The table lists the lattice parameter c, lattice parameter b and volume per atom of 8 crystals of space group Pmc2_1 that contain germanium, calculated with PBEsol in the unnamed plane-wave code. The formula alone sets the mean atomic mass, so this column is not a calculated result.

| crystal | c (Å) | b (Å) | mean atomic mass (u) | volume per atom (Å³) |
|---|---|---|---|---|
| Ni2SiGe | 5.18 | 5.623 | 54.53 | 12.457 |
| CoPdGe2 | 5.46 | 6.131 | 77.65 | 14.174 |
| NiPdGe2 | 5.57 | 6.009 | 77.59 | 14.451 |
| NiPtGe2 | 5.51 | 5.970 | 99.76 | 14.635 |
| PtIrSiGe | 5.49 | 6.083 | 122.00 | 15.106 |
| Pd2SiGe | 5.62 | 6.154 | 78.39 | 15.187 |
| Pt2SiGe | 5.66 | 6.012 | 122.72 | 15.557 |
| PdPtGe2 | 5.72 | 6.145 | 111.69 | 16.012 |

At 5.72 Å, the lattice parameter c of PdPtGe2 is the largest in the set. Ni2SiGe has the smallest, 5.18 Å. Crystals with a larger lattice parameter c mostly have a larger volume per atom as well. NiPdGe2 and PtIrSiGe go the other way. NiPdGe2 has the larger lattice parameter c, 5.57 Å against 5.49 Å, and still its volume per atom is smaller, 14.451 Å³ against 15.106 Å³. Averaged over the 3 crystals that contain nickel, the lattice parameter c is 5.42 Å. The other crystals average 5.59 Å.